### Nitrogen vacancies and their outward shift of the neighbours, maximum shift of a host atom and defect formation energy

The table lists the outward shift of the neighbours, maximum shift of a host atom and defect formation energy of 16 nitrogen vacancies. All values were calculated with PBEsol in VASP.

```
crystal     crystal structure                                               defect  mean outward shift of neighbours (Å)  max. shift of a host atom (Å)  defect formation energy (eV)
TiNbCN                  I-4m2  N vacancy (next to 2 Nb and 4 Ti), cell of 31 atoms                                  0.07                           0.10                         2.443
TiN                 NiAs type                          N vacancy, cell of 47 atoms                                  0.07                           0.11                         2.695
Hf5CN4                   R-3m            N vacancy (site 1 of 2), cell of 29 atoms                                  0.06                           0.08                         3.518
Ti2Mo2CN                I-4m2                          N vacancy, cell of 29 atoms                                 -0.01                           0.05                         3.452
ZrTiN2                 P4/mmm  N vacancy (next to 4 Ti and 2 Zr), cell of 31 atoms                                  0.12                           0.16                         2.827
Sc2GaIn2N5                R3m            N vacancy (site 3 of 5), cell of 29 atoms                                  0.03                           0.10                         2.866
MgSiN2                  I-42d                          N vacancy, cell of 31 atoms                                  0.03                           0.14                         5.451
Hf4CN3                 I4/mmm            N vacancy (site 1 of 2), cell of 31 atoms                                  0.05                           0.06                         3.973
Ga2InN3                  P3m1            N vacancy (site 3 of 6), cell of 35 atoms                                 -0.09                           0.18                         1.444
Al3InN4                    Cm            N vacancy (site 3 of 4), cell of 31 atoms                                 -0.06                           0.26                         2.919
Al2Ga4P3N3               P3m1            N vacancy (site 1 of 3), cell of 35 atoms                                 -0.10                           0.78                         1.990
ZrHfN2                  P-3m1  N vacancy (next to 3 Hf and 3 Zr), cell of 31 atoms                                  0.04                           0.06                         3.790
TaMoN2                  P-3m1                          N vacancy, cell of 35 atoms                                  0.02                           0.02                         2.900
Zr4N3                     R3m            N vacancy (site 3 of 3), cell of 27 atoms                                  0.04                           0.08                        -0.456
Ga4AsN3                 P-43m                          N vacancy, cell of 31 atoms                                  0.08                           0.45                         0.456
GaIn3AsN3                P3m1  N vacancy (next to 3 Ga and 1 In), cell of 31 atoms                                 -0.02                           0.48                         1.598
```

The outward shift of the neighbours is largest for the N vacancy in ZrTiN2 (0.12 Å) and smallest for the N vacancy in Al2Ga4P3N3 (-0.10 Å). No clear tendency connects the outward shift of the neighbours with the maximum shift of a host atom in these crystals. Split the table into the 4 crystals that contain indium and the rest. The mean outward shift of the neighbours is -0.03 Å for the first group and 0.04 Å for the second. The defects are neutral. Their energies are for atoms exchanged with the pure elements.